Calculated lattice parameter a, bulk modulus, transverse speed of sound and elastic constant C33 of crystals of space group P3m1 that contain sulfur

Using UPET 0.3.1 with PET-OMat-S, we calculated the lattice parameter a, bulk modulus, transverse speed of sound and elastic constant C33 of 15 crystals of space group P3m1 that contain sulfur. The table summarizes the values.

```
crystal,a (Å),bulk modulus (GPa),transverse speed of sound (km/s),C33 (GPa)
Pb4TeSeS2,5.20,30,1.0,40
Mg2Hg4Te3S3,4.41,39,1.5,67
Hg4Se3S,4.39,43,1.4,70
Cd4Hg2Se3S3,4.31,47,1.6,79
Cd3Hg3TeS5,4.29,47,1.6,80
ZnCd5Se3S3,4.23,50,1.8,88
Zn2HgTe2S,4.31,43,1.7,88
Zn6Te3Se2S,4.19,49,2.1,95
Zn2Cd4Se3S3,4.17,51,2.0,97
Mg2Zn2TeS3,4.06,51,2.5,101
Zn3Hg5SeS7,4.10,52,1.8,102
Zn3Cd5SeS7,4.08,55,2.1,106
MgCdSnS3,3.90,64,2.5,107
MgZn2CdS4,3.98,60,2.5,113
MgZn5Se2S4,3.95,61,2.6,117
```

Of the crystals in the table, Pb4TeSeS2 has the largest lattice parameter a, at 5.20 Å, and MgCdSnS3 has the smallest, at 3.90 Å. The lattice parameter a and the bulk modulus mostly move in opposite directions. A crystal with a larger lattice parameter a usually has a lower bulk modulus. One exception: Zn3Hg5SeS7 has a larger lattice parameter a than Mg2Zn2TeS3 (4.10 Å against 4.06 Å), while the bulk modulus of Zn3Hg5SeS7 is higher (52 GPa against 51 GPa).